### Single layers that contain selenium: computed band gap, electron affinity and ionisation energy

We look at 8 single layers that contain selenium in this table. The band gap, electron affinity and ionisation energy were calculated with rSCAN, using GPAW.

```
crystal  band gap (eV)  electron affinity (eV)  ionisation energy (eV)
GaSe               2.4                    3.68                    6.11
GaInSeS            1.8                    4.44                    6.24
PbSe               1.6                    3.03                    4.68
MoSe2              1.5                    4.11                    5.62
SnSe               1.5                    3.32                    4.82
Bi2Se3             1.1                    5.09                    6.24
Hf2Se3S            1.0                    5.03                    6.07
HfTeSe             0.3                    4.78                    5.07
```

The electron affinity spans a range from 3.03 eV for PbSe to 5.09 eV for Bi2Se3. In most cases a larger electron affinity goes with a higher ionisation energy. The tendency does not always hold. For HfTeSe the electron affinity is 4.78 eV, for GaSe it is 3.68 eV. The ionisation energy of HfTeSe is 5.07 eV, which is lower than the 6.11 eV of GaSe. Hf2Se3S and GaInSeS are another exception. Hf2Se3S has the larger electron affinity (5.03 eV against 4.44 eV). Yet its ionisation energy is lower: 6.07 eV against 6.24 eV.